For 8 crystals that contain sulfur, the density, band gap and volume per atom were calculated with PBEsol+D3(BJ) using VASP. The values are given below. The mean atomic mass in the table is not a result of the calculations but follows directly from the formula.

| crystal | structure | density (g/cm³) | mean atomic mass (u) | band gap (eV) | volume per atom (Å³) |
|---|---|---|---|---|---|
| Li2S | antifluorite | 1.8 | 15.31 | 3.15 | 14.2 |
| Na2S | antifluorite | 2.0 | 26.01 | 2.61 | 21.6 |
| ZnS | wurtzite | 4.3 | 48.72 | 2.29 | 18.7 |
| ZnS | P6_3mc | 4.3 | 48.72 | 2.21 | 18.7 |
| MoS2 | P-6m2 | 5.2 | 53.36 | 0.76 | 16.9 |
| MoS2 | R-3m | 5.6 | 53.36 | 0.00 | 15.9 |
| MoS2 | R3m | 5.5 | 53.36 | 0.57 | 16.2 |
| PbS | R3m | 8.0 | 119.63 | 0.21 | 24.8 |

A higher density mostly goes together with a smaller band gap in this table. A counterexample is given by PbS and MoS2 (R-3m). Although PbS has the higher density (8.0 g/cm³ against 5.6 g/cm³), a larger band gap is obtained for it (0.21 eV against 0.00 eV). Of all entries, Li2S has the largest band gap, at 3.15 eV, while MoS2 (R-3m) has the smallest band gap, at 0.00 eV.